VASP calculations with HSE03 gave the band gaps of the 17 crystals that contain gallium set out in the table. The crystal structures had been relaxed beforehand with PBEsol. The mean atomic mass is not a calculated result. It follows directly from the formula.

| crystal | structure | mean atomic mass (u) | band gap (eV) |
|---|---|---|---|
| Lu2AlGaO6 | R3 | 54.26 | 5.2 |
| MgTiGaIr | F-43m | 83.53 | 1.5 |
| GaAlP2 | P-4m2 | 39.66 | 2.1 |
| AlGaIn2As4 | Cm | 78.25 | 0.8 |
| AlGa2SbN4 | P-4m2 | 43.03 | 0.0 |
| AlGaIn2Sb3As | Cm | 95.82 | 0.7 |
| GaBAs2 | R3m | 57.59 | 0.8 |
| GaInBi2 | R3m | 150.63 | 0.0 |
| Ga2O3 | R-3 | 37.49 | 4.3 |
| AlGaCu2O4 | P2/m | 35.97 | 2.7 |
| Sc5GaN6 | P2/m | 31.55 | 1.1 |
| GaAuAsP | P3m1 | 93.15 | 0.0 |
| GaIn2As3 | P-3m1 | 87.35 | 0.0 |
| AlGa2N3 | P-3m1 | 34.74 | 2.7 |
| GaIn4As4P | I-4m2 | 85.97 | 0.6 |
| AlGaCu2O4 | P-3m1 | 35.97 | 2.6 |
| Ga2InB2P5 | I-4m2 | 43.08 | 1.0 |

- Band gap and mean atomic mass broadly run against each other here: a larger band gap usually comes with a lower mean atomic mass.
- It does not hold for Lu2AlGaO6 against Sc5GaN6: band gap 5.2 eV against 1.1 eV, but mean atomic mass 54.26 u against 31.55 u, so the mean atomic mass of Lu2AlGaO6 is higher.
- MgTiGaIr and AlGa2SbN4 also break the pattern. Although MgTiGaIr has a larger band gap than AlGa2SbN4 (1.5 eV and 0.0 eV respectively), its mean atomic mass is higher: 83.53 u, compared with 43.03 u.